**Distance to the site's neighbours and maximum gap near the Fermi level of titanium-doped crystals**

We start from a table of 10 titanium-doped crystals. The columns give the distance to the site's neighbours and maximum gap near the Fermi level, which were obtained from r2SCAN calculations run in the unnamed code.

\begin{tabular}{lrrrr}
\hline
crystal & crystal structure & defect & mean distance to neighbours (Å) & max. gap near the Fermi level (eV) \\
\hline
Ba2LaTaO6 & R-3 & Ti-doped, cell of 40 atoms & 1.9799 & 3.671 \\
BaMoO4 & I4\_1/a & Ti-doped, cell of 24 atoms & 1.8285 & 3.290 \\
K3TaO8 & I-42m & Ti-doped, cell of 48 atoms & 1.9939 & 3.075 \\
ZnWO4 & P2/c & Ti-doped, cell of 24 atoms & 1.9781 & 3.026 \\
YScInN3 & Imm2 & Ti-doped, cell of 54 atoms & 2.2325 & 1.509 \\
Y2ScInN4 & I-4m2 & Ti-doped, cell of 32 atoms & 2.2202 & 1.148 \\
Zn2AlCuS4 & I-42m & Ti-doped, cell of 40 atoms & 2.3588 & 0.780 \\
Al2AsP & P-4m2 & Ti-doped, cell of 32 atoms & 2.4470 & 0.778 \\
Cu2ZnSnS4 & I-42m & Ti-doped, cell of 40 atoms & 2.3070 & 0.693 \\
GaAlSb2 & R3m & Ti-doped, cell of 28 atoms & 2.7173 & 0.381 \\
\hline
\end{tabular}

Here the two properties run against each other: where the distance to the site's neighbours is larger, the maximum gap near the Fermi level is usually smaller. An exception appears with Ti-doped Ba2LaTaO6 and Ti-doped BaMoO4. Although Ti-doped Ba2LaTaO6 has the larger distance to the site's neighbours (1.9799 Å against 1.8285 Å), its maximum gap near the Fermi level of 3.671 eV is larger than the 3.290 eV of Ti-doped BaMoO4. If we sort by distance to the site's neighbours, Ti-doped GaAlSb2 comes out on top with 2.7173 Å and Ti-doped BaMoO4 ends up last with 1.8285 Å.